# Calculated band gap, ionisation energy and electron affinity of films that contain arsenic

For 14 films that contain arsenic, the band gap, ionisation energy and electron affinity were calculated with WC using SIESTA 5.4.2, and the results are collected in the table below. Prior to these calculations, the crystal structures were relaxed with PBE.

| crystal | crystal structure | film | band gap (eV) | ionisation energy (eV) | electron affinity (eV) |
|---|---|---|---|---|---|
| GaAlAs2(11-20) | R3m | 8.1 Å | 1.12 | 5.114 | 3.99 |
| In6Sb3AsP2(10-10) | P31m | 13.4 Å | 0.47 | 4.618 | 4.14 |
| GaIn2As2N(100) | Imm2 | 5.9 Å | 0.68 | 4.830 | 4.15 |
| Ga2InAs3(11-20) | P3m1 | 6.3 Å | 0.44 | 4.963 | 4.52 |
| ZnGeAsP(11-20) | R3m | 8.0 Å | 0.25 | 4.861 | 4.61 |
| Rb3As(0001) | P6_3/mmc | 5.4 Å | 0.28 | 0.880 | 0.60 |
| AgBiAsI(11-20) | P3m1 | 4.3 Å | 1.17 | 4.895 | 3.73 |
| AlInBAs3(11-20) | P3m1 | 3.9 Å | 1.46 | 5.336 | 3.87 |
| AlBSbAs(11-20) | R3m | 3.9 Å | 1.17 | 5.106 | 3.94 |
| Ga5Sb4As(100) | Imm2 | 8.7 Å | 0.68 | 4.550 | 3.87 |
| Ga2AsP(11-20) | R3m | 8.0 Å | 1.17 | 5.127 | 3.95 |
| In5As2P3(100) | I-4m2 | 6.4 Å | 0.53 | 4.954 | 4.42 |
| Al2Ga2AsP3(010) | Cm | 7.8 Å | 1.66 | 5.466 | 3.80 |
| Ga4InAs5(100) | Imm2 | 8.3 Å | 1.13 | 4.916 | 3.78 |

The band gap ranges from 0.25 eV for ZnGeAsP(11-20) to 1.66 eV for Al2Ga2AsP3(010). A tendency can be observed for the ionisation energy to be higher in crystals whose band gap is larger, though not without exceptions. Compared with Ga2InAs3(11-20), GaIn2As2N(100) has the larger band gap (0.68 eV against 0.44 eV) and nevertheless the lower ionisation energy (4.830 eV against 4.963 eV), contrary to the tendency. A mean band gap of 1.35 eV is found for the 4 crystals that contain aluminium, compared with 0.68 eV for the rest of the table.